# Distance to the site's neighbours and substitution energy of point defects in crystals that contain antimony

I ran SevenNet-l3i5 calculations in SevenNet for 9 point defects in crystals that contain antimony, and the table gives the resulting distance to the site's neighbours and substitution energy.

| crystal | crystal structure | defect | mean distance to neighbours (Å) | substitution energy (eV) |
|---|---|---|---|---|
| GeBiSbSe4 | – | Mg-doped, sheet, cell of 28 atoms | 2.82 | −2.0 |
| BiSbTe3 | – | In-doped, sheet, cell of 20 atoms | 3.05 | −0.1 |
| Cu8SbAs3 | Amm2 | P-doped, cell of 24 atoms | 2.58 | 0.0 |
| Ga2In2Sb3As | Cm | Cd-doped, cell of 32 atoms | 2.80 | 0.1 |
| Tl3SbS3 | R3m | Te-doped, cell of 28 atoms | 2.84 | 0.3 |
| AlInSbP | R3m | Sn-doped, cell of 28 atoms | 2.77 | 0.8 |
| AlGa2Sb3 | P3m1 | Si-doped, cell of 24 atoms | 2.62 | 0.8 |
| Al2Ni12BiSb | Fmm2 | Zn-doped, cell of 32 atoms | 2.58 | 1.1 |
| Ba2LaSbO6 | R-3 | Mg-doped, cell of 40 atoms | 2.25 | 4.0 |

The distance to the site's neighbours and the substitution energy tended to move in opposite directions: where the distance to the site's neighbours was larger, the substitution energy was mostly lower. This did not hold for Sn-doped AlInSbP compared with P-doped Cu8SbAs3. With a larger distance to the site's neighbours of 2.77 Å against 2.58 Å, Sn-doped AlInSbP still had a higher substitution energy, 0.8 eV against 0.0 eV. The substitution energy ranged from −2.0 eV for Mg-doped GeBiSbSe4 up to 4.0 eV for Mg-doped Ba2LaSbO6.

All defects were treated as neutral, with energies referenced to exchanging atoms with the pure elements.